The table lists the mean nearest-neighbour distance and band gap of 15 crystals that contain oxygen, calculated with r2SCAN in VASP 6.6.1.

| crystal | structure | mean nearest-neighbour distance (Å) | band gap (eV) |
|---|---|---|---|
| V2Zn2O7 | C2/m | 1.77 | 2.3 |
| MgGe2SnO7 | C2 | 1.80 | 3.4 |
| NaLaW2O8 | I-4 | 1.91 | 4.5 |
| ZrNbGe2O6 | Amm2 | 1.93 | 0.0 |
| AgNbO3 | C2/m | 1.96 | 2.1 |
| Sn2OF5 | C2/m | 2.01 | 2.4 |
| LaAl2BiO6 | Fm-3m | 2.04 | 2.7 |
| TiO | C2/m | 2.04 | 0.0 |
| LaGeNO2 | Pmma | 2.05 | 0.0 |
| Mg2CdO3 | I4/mmm | 2.10 | 1.8 |
| Sr2TaInO6 | I4/m | 2.13 | 4.8 |
| BaNaZrBiO6 | P4/nmm | 2.24 | 2.0 |
| Y4P2O3 | P-6m2 | 2.42 | 0.0 |
| Ca6SiSnO2 | P4/mmm | 2.58 | 0.1 |
| Sr2Br2O | Cmmm | 2.80 | 3.8 |

No clear relation between the band gap and the mean nearest-neighbour distance is found in this table.